## Computed lattice parameter a and Poisson's ratio of crystals of space group P3m1 that contain nitrogen

This table covers 18 crystals of space group P3m1 that contain nitrogen. The lattice parameter a and Poisson's ratio shown for each were calculated with PBEsol, with VASP as the code.

\begin{tabular}{lrr}
\hline
crystal & a (Å) & Poisson's ratio \\
\hline
Ga3As2N & 3.75 & 0.300 \\
AlGaPN & 3.46 & 0.305 \\
AlGaIn4N6 & 3.40 & 0.312 \\
Sc2AlGaN4 & 3.34 & 0.330 \\
Al2GaPN2 & 3.34 & 0.306 \\
ScAl2GaN4 & 3.22 & 0.319 \\
ZnGeN2 & 3.17 & 0.286 \\
Al2GaN3 & 3.14 & 0.258 \\
B3AsPN & 3.09 & 0.282 \\
ZnSiN2 & 3.04 & 0.281 \\
AlWN2 & 2.97 & 0.322 \\
Al2BN3 & 2.95 & 0.292 \\
TiCrN & 2.89 & 0.256 \\
TaWMoN3 & 2.88 & 0.289 \\
Al2GaB3N6 & 2.85 & 0.265 \\
AlBN2 & 2.85 & 0.264 \\
TiVCN & 2.84 & 0.281 \\
AlB2N3 & 2.75 & 0.229 \\
\hline
\end{tabular}

The lattice parameter a and the Poisson's ratio mostly move together here. A crystal with a larger lattice parameter a usually also has a higher Poisson's ratio. The trend does not hold for Al2GaN3 and TaWMoN3. The lattice parameter a is 3.14 Å for Al2GaN3 and 2.88 Å for TaWMoN3, while the Poisson's ratio is 0.258 for Al2GaN3, which is lower than the 0.289 of TaWMoN3. Looking at the Poisson's ratio, Sc2AlGaN4 comes out on top with 0.330, and AlB2N3 comes last with 0.229. The 5 crystals that contain boron have a mean Poisson's ratio of 0.266, compared with 0.296 for the others.